**Table of elastic constant C11 and birefringence for crystals that contain oxygen**

This table holds calculated elastic constant C11 and birefringence for 11 crystals that contain oxygen. The method is r2SCAN, the unnamed program.

| crystal | C11 (GPa) | birefringence, extraordinary less ordinary index |
|---|---|---|
| GaPO4 (I-4) | 59.5 | 0.01 |
| ThSiO4 (I4_1/amd) | 315.7 | 0.06 |
| TiSiO4 (F-43m) | 145.9 | 0.00 |
| Lu2MgHfO6 (R3) | 293.1 | -0.05 |
| ZnSnO3 (R-3) | 311.0 | -0.07 |
| KNbO3 (R3m) | 235.3 | -0.10 |
| LiNbO3 (R-3) | 225.4 | -0.39 |
| Al2GaInO6 (R3) | 420.9 | -0.04 |
| GeO2 (P3_121) | 62.4 | 0.03 |
| LaClO (P4/nmm) | 141.3 | -0.06 |
| NaLiNb2O6 (R3) | 218.5 | -0.08 |

At 420.9 GPa, the elastic constant C11 of Al2GaInO6 is the highest in the table. At 59.5 GPa, that of GaPO4 is the lowest. In this table, birefringence and elastic constant C11 show no clear relation.